# Table of Poisson's ratio, transverse speed of sound and elastic constant C13 for crystals of space group I4/mmm

The table below collects the Poisson's ratio, transverse speed of sound and elastic constant C13 for 15 crystals of space group I4/mmm. Every value comes from a PET-OMat-S calculation carried out in UPET 0.3.1.

| crystal | Poisson's ratio | transverse speed of sound (km/s) | C13 (GPa) |
|---|---|---|---|
| TiW2 | 0.3712 | 2.0 | 159 |
| Fe4Pt | 0.3413 | 2.3 | 156 |
| Nb5W2 | 0.4313 | 1.6 | 154 |
| Hf2Nb2AlN5 | 0.2687 | 3.9 | 143 |
| Al4Co2CuRu | 0.2730 | 3.7 | 137 |
| Co2Ni | 0.2682 | 3.2 | 135 |
| MnNi2Cu2 | 0.2946 | 2.7 | 130 |
| ZrPd7As2 | 0.3742 | 2.0 | 125 |
| Al2CoCu | 0.2997 | 3.4 | 122 |
| Zr3Hf2N5 | 0.2721 | 3.7 | 116 |
| Hf3C2N | 0.2054 | 3.7 | 107 |
| ZrHf4C5 | 0.2116 | 3.8 | 106 |
| YSc2N3 | 0.1939 | 5.3 | 89 |
| YAl8Ru4 | 0.2837 | 3.5 | 81 |
| SrMnBiAs | 0.0469 | 1.8 | 4 |

The elastic constants C13 and Poisson's ratios in the table broadly rise together, so that a crystal with a higher elastic constant C13 usually also has a higher Poisson's ratio. An example that runs the other way is Hf2Nb2AlN5, whose elastic constant C13 of 143 GPa is higher than the 122 GPa of Al2CoCu, while its Poisson's ratio, 0.2687, is lower than the 0.2997 found for Al2CoCu. Among the crystals listed, the highest elastic constant C13 belongs to TiW2 (159 GPa) and the lowest elastic constant C13 to SrMnBiAs (4 GPa).

Calculations of this kind do not show whether all of these crystals can actually be made, and some of them exist only on paper.